Table 1 gives calculated values of volume per atom, Poisson's ratio and formation energy for 15 crystals of space group P2_1. The calculations used PET-MAD-S 1.6 and were run in UPET. The mean atomic mass is included for reference. It is obtained from the formula rather than computed.

```
crystal     volume per atom (Å³)  Poisson's ratio  formation energy (eV/atom)  mean atomic mass (u)
Pd2Bi2TeSe                  24.3           0.3378                      -0.382                139.56
Pd2Sb2TeSe                  23.0           0.3267                      -0.393                110.49
Pt2PN3                      11.0           0.2395                       0.126                 77.19
Zr2HfTiSi4                  16.8           0.2244                      -0.894                 65.14
In4TeS3                     27.1           0.2311                      -0.613                 85.38
LiAgGeS3                    21.4           0.3372                      -0.689                 47.27
GePb3C2                     22.7           0.2767                       1.114                119.71
Pd2SiGe                     15.2           0.3769                      -0.316                 78.39
W2Mo2BP                     14.0           0.2872                      -0.105                100.23
Ge5Pb                       23.4           0.2576                       0.252                 95.06
Pt2BiN3                     15.6           0.3319                       0.645                106.86
KAgGeS3                     25.5           0.3592                      -0.711                 52.63
PdRuSiGe                    13.9           0.3195                      -0.454                 77.05
Ru2SiGe                     13.8           0.3068                      -0.448                 75.71
SiGe5                       20.4           0.1988                       0.222                 65.21
```

Knowing the formation energy of a crystal in this table says little about its Poisson's ratio. A mean Poisson's ratio of 0.3402 is found for the 4 crystals that contain palladium. The other crystals give a mean of 0.2773.